**Point defects in crystals that contain selenium: calculated change in volume per atom and maximum gap near the Fermi level**

For this exercise we take 11 point defects in crystals that contain selenium and tabulate their change in volume per atom and maximum gap near the Fermi level, values that were calculated with r2SCAN+D3(BJ) using VASP.

```
crystal    crystal structure                      defect  change in volume (%)  max. gap near the Fermi level (eV)
Sn2Se3S                   Pc                      25% Sb                 1.050                                0.20
PtSnSe2S2               P3m1                    16.7% Bi                 2.141                                0.26
InSe                P6_3/mmc  Na-doped, cell of 32 atoms                 0.206                                0.36
W4Te3Se5                  Cm                       20% P                −0.957                                0.36
WMoSe2S2                  Pm                      25% Cl                −1.184                                0.48
W4Se5S3                 P3m1  Bi-doped, cell of 36 atoms                 1.407                                0.51
Se                    P3_121   I-doped, cell of 27 atoms                 2.165                                0.53
MoSeS                  P-3m1  Te-doped, cell of 36 atoms                 1.096                                0.58
Mo2SeS3                 Imm2   W-doped, cell of 24 atoms                 0.094                                0.82
SnSeS                 P6_3mc                    12.5% Cl                −0.136                                0.85
ZrSnSe2S2               P3m1                    12.5% Cl                −0.354                                0.88
```

The change in volume per atom is largest for I-doped Se, at 2.165 %, and smallest for WMoSe2S2 with 25% Cl, at −1.184 %. No clear connection between the change in volume per atom and the maximum gap near the Fermi level can be read from these values. For the 3 crystals that contain tungsten, the change in volume per atom averages −0.245 %, whereas the remaining crystals have a mean of 0.783 %.